**Crystals that contain palladium: formation energy, volume per atom and density of states near the Fermi level**

For 7 crystals that contain palladium we compute the formation energy, volume per atom and density of states near the Fermi level with N12, using VASP, and collect the results in the table below. Unlike the other columns, the mean atomic mass requires no calculation, since the formula determines it.

```
crystal,formation energy (eV/atom),volume per atom (Å³),DOS within 0.2 eV of the Fermi level (states/eV per atom),mean atomic mass (u)
NiCuPdSb (Pmmm),-0.288,14.17,0.672,88
BaPdSe3 (P6_3/mmc),-0.819,25.09,0.447,96
NiCuPdSn (Pmmm),-0.351,14.12,0.444,87
Co3PdSi3Ge (R3),-0.662,11.83,0.433,55
SrPdGe3 (I4mm),-0.539,20.02,0.360,82
InNiCuPd (Pmmm),-0.273,14.10,0.304,86
InCuPd2 (I4/mmm),-0.460,15.19,0.246,98
```

The density of states near the Fermi level spans a range from 0.246 states/eV per atom for InCuPd2 to 0.672 states/eV per atom for NiCuPdSb. In this table the density of states near the Fermi level and the formation energy show no clear relation. For BaPdSe3 the density of states near the Fermi level is 0.447 states/eV per atom, for NiCuPdSn it is 0.444 states/eV per atom, almost the same. The formation energy, in contrast, differs clearly: -0.819 eV/atom and -0.351 eV/atom.